**Computed band gaps of crystals that contain zirconium**

For 9 crystals that contain zirconium, the band gaps given below were calculated with B3LYP using VASP 6.6.1. The structures used here had first been relaxed with PBE. The formula alone fixes the mean atomic mass, so this column is not a calculated result.

```
crystal             band gap (eV)  mean atomic mass (u)
ZrTiPb2O6 (P4/mmm)           3.85                    65
ZrSn3S8 (R-3m)               1.84                    59
KZrCuS3 (Cmcm)               1.93                    48
Sr2ZrTiO6 (P4mm)             4.35                    41
ZrGe2O6 (C222)               5.90                    37
ZrTiO4 (P4/nbm)              4.76                    34
ZrNiF6 (Fm-3m)               6.03                    33
ZrSiGe2O8 (Pmmm)             3.23                    33
ZrSiO4 (F-43m)               6.64                    31
```

- The band gap and the mean atomic mass tend to move in opposite directions: a larger band gap usually means a lower mean atomic mass.
- The tendency does not hold for ZrGe2O6 and ZrSiGe2O8. Although ZrGe2O6 has the larger band gap, 5.90 eV compared with 3.23 eV, its mean atomic mass of 37 u is higher than the 33 u of ZrSiGe2O8.
- A second case of this kind involves ZrTiPb2O6 and KZrCuS3. Here ZrTiPb2O6 has the larger band gap (3.85 eV versus 1.93 eV), and still the mean atomic mass of ZrTiPb2O6, 65 u, is higher than that of KZrCuS3, 48 u.